# Table of density, elastic constant C33 and shear modulus for crystals of space group R-3m

Here are 6 crystals of space group R-3m with their density, elastic constant C33 and shear modulus, calculated with EAM using LAMMPS. The average atomic mass column needs no calculation beyond the formula itself.

\begin{tabular}{lrrrr}
\hline
crystal & density (g/cm³) & C33 (GPa) & mean atomic mass (u) & shear modulus (GPa) \\
\hline
Cu3Pt2 & 14.698 & 257.3 & 116 & 45 \\
Ag4Au & 12.302 & 167.7 & 126 & 31 \\
Fe3Ni4Pt & 10.989 & 314.9 & 75 & 58 \\
Fe6CoPt & 10.591 & 384.7 & 74 & 86 \\
Fe2Ni5 & 8.819 & 442.9 & 58 & 77 \\
AlCoAg2 & 8.104 & 212.3 & 75 & 45 \\
\hline
\end{tabular}

Crystals with a higher shear modulus mostly have a higher elastic constant C33 as well, though not in every case. Fe6CoPt doesn't follow this. Its shear modulus is higher than that of Fe2Ni5 (86 GPa against 77 GPa), yet its elastic constant C33, 384.7 GPa, is lower than the 442.9 GPa of Fe2Ni5.